**Calculated minimum optical phonon frequency, density of states near the Fermi level and maximum zone-centre phonon frequency without LO shift for crystals that contain caesium**

None of the values in this table are measured. The minimum optical phonon frequency, density of states near the Fermi level and maximum zone-centre phonon frequency without LO shift of these 6 crystals that contain caesium come from PBEsol calculations carried out in Quantum ESPRESSO.

\begin{tabular}{lrrr}
\hline
crystal & min. optical phonon at Γ (cm⁻¹) & DOS within 0.2 eV of the Fermi level (states/eV per atom) & max. phonon at Γ, no LO shift (cm⁻¹) \\
\hline
CsO2 (I4/mmm) & 127 & 2.1 & 1167.99 \\
Cs2AlAgH6 (Fm-3m) & -27 & 0.0 & 1164.12 \\
CsCdH3 (cubic perovskite) & 84 & 0.1 & 897.05 \\
CsS2 (I4/mmm) & 100 & 1.3 & 603.28 \\
CsHfF3 (cubic perovskite) & 66 & 0.8 & 363.31 \\
CsHgBr3 (cubic perovskite) & 28 & 0.2 & 150.04 \\
\hline
\end{tabular}

If we sort the table by density of states near the Fermi level, CsO2 comes out on top with 2.1 states/eV per atom and Cs2AlAgH6 at the bottom with 0.0 states/eV per atom. On the whole, minimum optical phonon frequency and density of states near the Fermi level move in the same direction here. Crystals with a higher minimum optical phonon frequency mostly show a higher density of states near the Fermi level. The tendency does not hold everywhere. Take CsCdH3 and CsHfF3: CsCdH3 has the higher minimum optical phonon frequency, 84 cm⁻¹ against 66 cm⁻¹, but its density of states near the Fermi level of 0.1 states/eV per atom is lower than the 0.8 states/eV per atom of CsHfF3. Read the negative entries in this phonon table as imaginary frequencies. Where one appears, the structure as given is not stable.